Computed volume per atom and density across crystals of space group Imma

We report the volume per atom and density of 12 crystals of space group Imma. The values were obtained from SevenNet-0 calculations in SevenNet 0.13.0. The calculations do not provide the mean atomic mass. It is obtained from the formula of each crystal.

```json
[
  {"crystal": "ZnCdSnO4", "volume per atom (Å³)": 13.4, "mean atomic mass (u)": 51.50, "density (g/cm³)": 6.4},
  {"crystal": "AlGaO3", "volume per atom (Å³)": 9.4, "mean atomic mass (u)": 28.94, "density (g/cm³)": 5.1},
  {"crystal": "NbCoCu", "volume per atom (Å³)": 13.2, "mean atomic mass (u)": 71.80, "density (g/cm³)": 9.1},
  {"crystal": "HfCrW", "volume per atom (Å³)": 16.8, "mean atomic mass (u)": 138.11, "density (g/cm³)": 13.6},
  {"crystal": "LiBiI4", "volume per atom (Å³)": 41.5, "mean atomic mass (u)": 120.59, "density (g/cm³)": 4.8},
  {"crystal": "CaMgO2", "volume per atom (Å³)": 12.0, "mean atomic mass (u)": 24.10, "density (g/cm³)": 3.3},
  {"crystal": "ScMnCo", "volume per atom (Å³)": 13.7, "mean atomic mass (u)": 52.94, "density (g/cm³)": 6.4},
  {"crystal": "SrRuO3", "volume per atom (Å³)": 12.6, "mean atomic mass (u)": 47.34, "density (g/cm³)": 6.3},
  {"crystal": "HfTaRe", "volume per atom (Å³)": 18.7, "mean atomic mass (u)": 181.88, "density (g/cm³)": 16.1},
  {"crystal": "ZnCdSiO4", "volume per atom (Å³)": 11.4, "mean atomic mass (u)": 38.55, "density (g/cm³)": 5.6},
  {"crystal": "SrSnO3", "volume per atom (Å³)": 13.8, "mean atomic mass (u)": 50.87, "density (g/cm³)": 6.1},
  {"crystal": "ZnCdGeO4", "volume per atom (Å³)": 12.2, "mean atomic mass (u)": 44.92, "density (g/cm³)": 6.1}
]
```

Of all crystals listed, LiBiI4 has the largest volume per atom (41.5 Å³), while AlGaO3 has the smallest volume per atom (9.4 Å³). A larger volume per atom generally goes with a higher mean atomic mass, although not in every case. The tendency does not hold for SrSnO3 and NbCoCu. Although SrSnO3 has a larger volume per atom, 13.8 Å³ compared with 13.2 Å³, its mean atomic mass of 50.87 u is lower than the 71.80 u of NbCoCu. Separating the 7 crystals that contain oxygen from the rest gives mean volume per atom values of 12.1 Å³ and 20.8 Å³, respectively.